**Elastic constant C13, minimum optical phonon frequency, volume per atom and elastic constant C33 of crystals that contain hydrogen**

The table below lists the elastic constant C13, minimum optical phonon frequency, volume per atom and elastic constant C33 of 8 crystals that contain hydrogen. All values were calculated with PBEsol in SIESTA 5.4.2.

| crystal | C13 (GPa) | min. optical phonon at Γ (cm⁻¹) | volume per atom (Å³) | C33 (GPa) |
|---|---|---|---|---|
| LaH2Cl (P6/mmm) | 4 | -69 | 20.2 | 204.16 |
| Sr2H2BrCl (P4mm) | 30 | 91 | 20.0 | 51.66 |
| YHF2 (P4/mmm) | 5 | 77 | 19.8 | 101.46 |
| YH2Cl (P6/mmm) | 3 | -40 | 16.2 | 250.57 |
| ScH2F (P4/mmm) | 8 | -372 | 15.0 | 293.82 |
| LuH2Cl (P6/mmm) | -1 | 13 | 14.8 | 268.58 |
| ScH2Cl (P6/mmm) | 2 | 65 | 13.0 | 295.64 |
| Na4LiH5 (I4/mmm) | 12 | -158 | 12.8 | 50.80 |

There is a tendency in the table: where the elastic constant C13 is higher, the elastic constant C33 is usually lower. It is a tendency, not a strict law, so some crystals may not follow it. We can see an exception when we compare ScH2F with LaH2Cl. ScH2F has the higher elastic constant C13 (8 GPa against 4 GPa), and yet its elastic constant C33 of 293.82 GPa is higher than the 204.16 GPa of LaH2Cl. In this table, a negative phonon frequency is how an imaginary frequency is written. An imaginary frequency tells us that the structure is not stable in this form.